Listed below are 8 tellurium vacancies in crystals that contain selenium with their maximum shift of a host atom, maximum gap near the Fermi level and outward shift of the neighbours. The values were calculated in the unnamed plane-wave code at the PBE+D3(BJ) level.

| crystal | crystal structure | defect | max. shift of a host atom (Å) | max. gap near the Fermi level (eV) | mean outward shift of neighbours (Å) |
|---|---|---|---|---|---|
| In2TeSe | Cm | Te vacancy (site 1 of 4), cell of 31 atoms | 0.938 | 0.622 | -0.019 |
| BiSb3Te3Se3 | Pm | Te vacancy (next to 1 Bi and 2 Sb), cell of 39 atoms | 0.672 | 0.308 | -0.208 |
| Bi2Sb4Te7Se2 | Cm | Te vacancy (site 2 of 7), cell of 29 atoms | 0.487 | 0.318 | -0.161 |
| In4Te2SeS | P3m1 | Te vacancy (site 1 of 2), cell of 31 atoms | 0.374 | 0.289 | -0.359 |
| In4TeSeS2 | P3m1 | Te vacancy, cell of 31 atoms | 0.362 | 0.460 | -0.345 |
| BiSb5Te6Se3 | Cm | Te vacancy (site 5 of 6), cell of 44 atoms | 0.317 | 0.244 | -0.157 |
| Ga3InTe2Se2 | P3m1 | Te vacancy (site 1 of 2), cell of 31 atoms | 0.234 | 0.256 | -0.224 |
| BiSb3Te5Se | Cm | Te vacancy (site 3 of 5), cell of 29 atoms | 0.172 | 0.206 | -0.159 |

Sorting the crystals by outward shift of the neighbours did not bring the maximum shifts of a host atom into any clear order. For the Te vacancy in Bi2Sb4Te7Se2 the outward shift of the neighbours was -0.161 Å and the maximum shift of a host atom 0.487 Å. For the Te vacancy in BiSb3Te5Se the outward shift of the neighbours was almost the same, -0.159 Å, while the maximum shift of a host atom was clearly different, 0.172 Å.